Table of mean nearest-neighbour distance and band gap for 15 crystals of space group Pmm2 that contain sulfur. The calculations were done in GPAW 26.7.0 with PBE.

| crystal | mean nearest-neighbour distance (Å) | band gap (eV) |
|---|---|---|
| InCuSO | 2.17 | 0.000 |
| Mg3CdTe3S | 2.66 | 1.438 |
| Cd4TeSe2S | 2.65 | 0.349 |
| ZrSbS2 | 2.69 | 0.000 |
| KYSO | 2.43 | 1.646 |
| Mg2Cd2Te2SeS | 2.63 | 1.127 |
| Ta2Nb2TeC2S | 2.39 | 0.000 |
| ZnGeSeS | 2.48 | 0.000 |
| ZrCrS2 | 2.52 | 0.000 |
| KInSO | 2.35 | 0.193 |
| Ta2S5 | 2.36 | 0.000 |
| ZrWS2 | 2.53 | 0.000 |
| MgSnSeS | 2.67 | 0.000 |
| ZrMoS2 | 2.54 | 0.000 |
| Sn2SeS | 2.85 | 0.000 |

Knowing the band gap here doesn't tell you much about the mean nearest-neighbour distance.